## Volume per atom and formation energy for a set of crystals of space group C2

Calculations with PET-MAD-S 1.6+D3(BJ) in UPET 0.3.1 were performed for 8 crystals of space group C2, and the resulting volume per atom and formation energy are collected in the table below.

| crystal | volume per atom (Å³) | formation energy (eV/atom) |
|---|---|---|
| Mg2Cd3HgTe6 | 34.051 | −0.66 |
| Sc2In2Sb3F3 | 24.893 | −1.70 |
| Ga2In2As3P | 24.416 | −0.40 |
| Sc2In2As3F3 | 21.591 | −1.88 |
| Sc2In2P3F3 | 20.064 | −1.90 |
| Sc2In2N3F3 | 13.468 | −2.03 |
| Hf3Ge3N8 | 12.272 | −0.96 |
| Si3Sn3N8 | 11.979 | −0.50 |

Ga2In2As3P is found to have the highest formation energy in the table (−0.40 eV/atom), while Sc2In2N3F3 has the lowest (−2.03 eV/atom). No clear relation between the formation energy and the volume per atom is seen in this table.